The mean nearest-neighbour distance, Young's modulus and bulk modulus of crystals that contain sodium

I ran SevenNet-l3i5+D3(BJ) calculations in SevenNet for 11 crystals that contain sodium, and the table collects the resulting mean nearest-neighbour distance, Young's modulus and bulk modulus.

| crystal | structure | mean nearest-neighbour distance (Å) | Young's modulus (GPa) | bulk modulus (GPa) |
|---|---|---|---|---|
| Na5Cl4F | I4/mmm | 2.56 | 32.1 | 26.35 |
| NaLi7O4 | Cm | 1.94 | 116.0 | 70.50 |
| NaAsSe2 | R-3m | 2.78 | 58.5 | 45.47 |
| Na4Li2CdBr8 | I4/mmm | 2.84 | 30.0 | 22.40 |
| Na2InH4BrO4 | P4/nmm | 1.43 | 33.8 | 33.64 |
| Na3SbTe4 | I-43m | 2.94 | 3.6 | 14.34 |
| K3NaSe2 | P-4m2 | 3.19 | 17.5 | 19.68 |
| NaNbO3 | R3c | 2.01 | 107.3 | 109.22 |
| NaLi5CdBr8 | Immm | 2.73 | 38.3 | 27.54 |
| Na3LiS4 | P-3m1 | 2.48 | 31.5 | 30.52 |
| CsNaI2O8 | R-3m | 1.95 | 17.7 | 15.10 |

The highest Young's modulus in the table belongs to NaLi7O4, at 116.0 GPa, and the lowest to Na3SbTe4, at 3.6 GPa. I see a general tendency for the Young's modulus to be higher when the bulk modulus is higher. It is a tendency, not a law. The rule does not hold for Na2InH4BrO4 compared with NaLi5CdBr8. Its bulk modulus is higher (33.64 GPa versus 27.54 GPa), but its Young's modulus is lower (33.8 GPa versus 38.3 GPa).